Computed surface energy, density of states near the Fermi level and work function for films that contain titanium

The table lists the surface energy, density of states near the Fermi level and work function of 15 films that contain titanium, calculated with LDA in Quantum ESPRESSO 7.5.

| crystal | crystal structure | film | surface energy (J/m²) | DOS within 0.2 eV of the Fermi level (states/eV per atom) | work function (eV) |
|---|---|---|---|---|---|
| TiAu4(110) | I4/m | 9.1 Å | 1.710 | 0.7 | 5.3 |
| HfTiGe2(010) | Amm2 | 5.6 Å | 1.913 | 0.9 | 4.3 |
| TiNb2Al9(100) | C2/m | 13.6 Å | 1.927 | 0.5 | 4.5 |
| TiTaAl4(100) | P2/m | 18.1 Å | 1.998 | 0.4 | 4.3 |
| TiTaSi2Ge2(110) | F222 | 6.3 Å | 2.022 | 0.6 | 4.8 |
| ZrTiSi2(010) | P2_1/m | 7.3 Å | 2.194 | 0.6 | 4.0 |
| Ti3MoN2(100) | Imm2 | 4.1 Å | 2.208 | 0.8 | 3.7 |
| HfTi2(110) | C2/m | 11.5 Å | 2.216 | 1.3 | 3.7 |
| Ti3AlCu2(010) | Pmmn | 8.3 Å | 2.285 | 1.0 | 4.4 |
| TiSi(010) | Pnma | 7.2 Å | 2.324 | 0.7 | 4.2 |
| TiO(10-10) | P-62m | 7.1 Å | 2.401 | 0.7 | 3.8 |
| TiTaNbMo3(010) | Cmm2 | 6.8 Å | 2.834 | 1.2 | 4.9 |
| TiFeCoRe(110) | P4mm | 6.2 Å | 2.855 | 1.5 | 4.9 |
| HfTi5N6(100) | C2/m | 9.0 Å | 3.171 | 0.4 | 3.5 |
| TiWC2(10-10) | R-3m | 5.2 Å | 3.810 | 0.5 | 4.6 |

The work function varies without a discernible dependence on the density of states near the Fermi level.